Young's modulus, band gap and Poisson's ratio, calculated for crystals that contain scandium

Using PBEsol in the unnamed code, the Young's modulus, band gap and Poisson's ratio were calculated for 12 crystals that contain scandium, and the results are tabulated below.

```
crystal             Young's modulus (GPa)  band gap (eV)  Poisson's ratio
Sc6Al2O (Fm-3m)                       132            0.0           0.2400
ScIn3C3 (P-6m2)                        64            0.0           0.3853
La3ScN (Pm-3m)                         87            0.0           0.2620
ScCu2 (I4/mmm)                        127            0.0           0.3170
Y2ScGaN4 (R3m)                        211            0.5           0.3113
ScIn3N4 (P3m1)                        137            0.6           0.3359
ScInN2 (Fd-3m)                        278            1.6           0.2641
CuScO2 (R-3m)                         128            2.2           0.3568
ScN (zinc blende)                     121            2.4           0.3650
ScI3O9 (P6_3)                          45            3.3           0.2611
MgSc2GeO6 (P2_1/c)                    236            4.4           0.2773
MgSc2HfO6 (R3)                        209            4.6           0.2966
```

The Poisson's ratio of ScIn3C3 is the highest in the table, at 0.3853, and that of Sc6Al2O the lowest, at 0.2400. In this table the Poisson's ratio and the Young's modulus show no clear relation. The Poisson's ratio is almost equal for ScInN2 and ScI3O9, at 0.2641 and 0.2611, yet their Young's modulus differs clearly, 278 GPa against 45 GPa.